Quantum ESPRESSO calculations at the LDA level supplied the band gaps of the 7 crystals of space group Pm that contain nitrogen collected here. Before these calculations, the crystal structures were relaxed with r2SCAN. The mean atomic mass column is read off the formula, not computed in the runs.

```
crystal,band gap (eV),mean atomic mass (u)
Ge2SnN4,1.13,45.71
SiSn5N8,0.54,52.41
AlIn3N4,0.35,53.43
HfGe2N4,1.69,54.25
GaIn3N4,0.00,58.78
HfTiCN,0.00,63.09
Hf3Ti2MoN6,0.00,67.60
```

AlIn3N4 and HfGe2N4 have nearly the same mean atomic mass, 53.43 u and 54.25 u, yet their band gaps differ clearly: 0.35 eV against 1.69 eV. Crystals with a higher mean atomic mass tend to have a smaller band gap. One pair that goes against it is HfGe2N4 and SiSn5N8. Although HfGe2N4 has the higher mean atomic mass, 54.25 u compared with 52.41 u, its band gap of 1.69 eV is larger than the 0.54 eV of SiSn5N8.